For 6 crystals of space group Pmm2 that contain bromine, density and lattice parameter a were calculated with PET-OMat-S+D3(BJ), using UPET. The table gives the results. The formula alone gives the mean atomic mass. It is not an output of the calculations.

```
crystal    density (g/cm³)  a (Å)  mean atomic mass (u)
Hf2BrN2Cl              6.9  3.520                  83.4
Cd4PTe2Br              5.3  4.494                 102.0
Zr2BrN2Cl              4.4  3.569                  54.3
SrPbAsBr               4.4  4.333                 112.4
MgCdI2Br2              4.2  4.227                  91.7
Ti2BrN2Cl              3.8  3.298                  39.9
```

Mostly, the mean atomic mass is higher in crystals whose lattice parameter a is larger. Cd4PTe2Br and SrPbAsBr go against this. Cd4PTe2Br has the larger lattice parameter a (4.494 Å against 4.333 Å), yet its mean atomic mass is lower: 102.0 u against 112.4 u.

Split the table into the 3 crystals that contain chlorine and the rest. The mean lattice parameter a is 3.462 Å in the first group and 4.351 Å in the second. The lattice parameter a ranges from 3.298 Å for Ti2BrN2Cl to 4.494 Å for Cd4PTe2Br.

Such calculations leave open whether all of these crystals can be made. Some of them exist only on paper.